Results for crystals of space group P6_3mc: maximum zone-centre phonon frequency without LO shift, elastic constant C11 and volume per atom

The table below lists the maximum zone-centre phonon frequency without LO shift, elastic constant C11 and volume per atom of 9 crystals of space group P6_3mc. All values were calculated with SevenNet-l3i5 in SevenNet.

```
crystal   max. phonon at Γ, no LO shift (cm⁻¹)  C11 (GPa)  volume per atom (Å³)
MgZnSe2                                  307.5      71.29                 25.38
VSiC2                                    752.5     354.67                 10.83
ZrSiC2                                   714.8     245.82                 13.85
MgCd4O5                                  534.0     126.20                 16.16
Mg2Hf3O8                                 653.4     294.55                 12.65
MoSiC2                                   911.4     401.90                 11.54
Mg3Te2Se                                 279.0      55.47                 31.82
TiSiC2                                   790.0     260.82                 11.89
CaCdGeP2                                 266.3      60.25                 23.86
```

As a rule, a higher maximum zone-centre phonon frequency without LO shift goes with a higher elastic constant C11, though the rule need not hold for every pair. Compare ZrSiC2 with Mg2Hf3O8. The maximum zone-centre phonon frequency without LO shift is 714.8 cm⁻¹ for ZrSiC2 and 653.4 cm⁻¹ for Mg2Hf3O8. The elastic constant C11, however, is 245.82 GPa for ZrSiC2 and 294.55 GPa for Mg2Hf3O8, so it is lower for ZrSiC2.